# Results for crystals that contain arsenic: formation energy, Young's modulus, bulk modulus and volume per atom

The table below lists 11 crystals that contain arsenic with their formation energy, Young's modulus, bulk modulus and volume per atom. All values were calculated with PET-OMat-S+D3(BJ) in UPET.

| crystal | structure | formation energy (eV/atom) | Young's modulus (GPa) | bulk modulus (GPa) | volume per atom (Å³) |
|---|---|---|---|---|---|
| Cd4AsPCl2 | P1 | -0.432 | 21 | 19.8 | 28.3 |
| Sb4As4Te6Se5S | P-1 | -0.127 | 50 | 36.0 | 26.7 |
| In4SbAs2P | Amm2 | -0.112 | 62 | 51.3 | 29.4 |
| Al2InSbAs2 | I-4m2 | -0.194 | 77 | 60.0 | 26.7 |
| NaLaMg4As4 | P2/m | -0.829 | 84 | 52.3 | 23.3 |
| Ga4InAs5 | I-4 | -0.259 | 85 | 62.3 | 24.0 |
| AlGaIn3AsP4 | Cm | -0.281 | 90 | 69.2 | 23.7 |
| Al5GaSb2As4 | P1 | -0.262 | 90 | 65.3 | 24.8 |
| Ga12BiSb2As3P6 | P1 | -0.221 | 92 | 65.0 | 23.1 |
| Al3Ga2As3P2 | Imm2 | -0.411 | 108 | 76.0 | 21.7 |
| AlInAsN3 | P2_1 | -0.252 | 147 | 126.9 | 13.0 |

The highest bulk modulus in the table belongs to AlInAsN3, with 126.9 GPa, and the lowest to Cd4AsPCl2, with 19.8 GPa. Crystals with a higher bulk modulus mostly have a higher Young's modulus as well. AlGaIn3AsP4 and Ga12BiSb2As3P6 go against this tendency. With a bulk modulus of 69.2 GPa, AlGaIn3AsP4 is above Ga12BiSb2As3P6 (65.0 GPa), while the Young's modulus of AlGaIn3AsP4, 90 GPa, is lower than that of Ga12BiSb2As3P6, 92 GPa. If you take only the 5 crystals that contain aluminium, the mean bulk modulus is 79.5 GPa, compared with 47.8 GPa for the rest.